Calculated maximum zone-centre phonon frequency without LO shift, density and volume per atom for crystals with the rock-salt structure

Using Quantum ESPRESSO at the AM05 level, we computed the maximum zone-centre phonon frequency without LO shift, density and volume per atom of 10 crystals with the rock-salt structure. The table collects these results.

| crystal | max. phonon at Γ, no LO shift (cm⁻¹) | density (g/cm³) | volume per atom (Å³) |
|---|---|---|---|
| PbTe | 35.58 | 8.243 | 33.7 |
| LaTe | 154.29 | 6.758 | 32.7 |
| ZrN | 497.91 | 7.410 | 11.8 |
| BiTe | 99.68 | 8.511 | 32.8 |
| CdTe | 82.82 | 7.296 | 27.3 |
| ZnTe | 88.14 | 7.101 | 22.6 |
| ScN | 300.21 | 4.383 | 11.2 |
| InN | 269.91 | 8.487 | 12.6 |
| HfN | 500.21 | 14.037 | 11.4 |
| GaN | 245.80 | 7.398 | 9.4 |

Compare the maximum zone-centre phonon frequency without LO shift with the volume per atom: where the first is higher, the second is usually smaller. ZrN and GaN go against this. The maximum zone-centre phonon frequency without LO shift is higher for ZrN (497.91 cm⁻¹) than for GaN (245.80 cm⁻¹), whereas the volume per atom of ZrN, 11.8 Å³, is larger than that of GaN, 9.4 Å³.